**Calculated density and volume per atom for crystals that contain lithium**

Using VASP 6.6.1 with PBE, we computed the density and volume per atom of 13 crystals that contain lithium. The results are listed in the table.

| crystal | structure | density (g/cm³) | volume per atom (Å³) |
|---|---|---|---|
| LiTmH4 | Immm | 5.88 | 8.5 |
| LiHgS | P4/nmm | 6.53 | 20.3 |
| LiRuSe2 | P-6m2 | 5.88 | 18.8 |
| Li4Ru | I4/m | 3.02 | 14.2 |
| Li5Ti3 | Im-3m | 2.23 | 16.6 |
| LiBe | P1 | 1.11 | 12.0 |
| LiMg6Mo | R-3m | 2.15 | 24.0 |
| LiNb | P4/mmm | 4.88 | 17.0 |
| LiMg2Sn2 | C2/m | 3.89 | 25.0 |
| LiSi2B3 | P-6m2 | 2.13 | 12.4 |
| LiS4 | P4/mmm | 2.28 | 19.7 |
| LiCl | C2 | 2.07 | 17.0 |
| Li3Ge2 | P-3m1 | 2.76 | 20.0 |

Sorting the crystals by volume per atom did not bring them into any recognisable order of density. The relation used was that density is the mean atomic mass over the volume per atom. Taking mass in u and volume in Å³, multiplying by 1.6605 gave g/cm³. Although the volume per atom of LiHgS (20.3 Å³) was very close to that of Li3Ge2 (20.0 Å³), the density was clearly different: 6.53 g/cm³ for LiHgS and 2.76 g/cm³ for Li3Ge2. The density ranged from 1.11 g/cm³ for LiBe to 6.53 g/cm³ for LiHgS.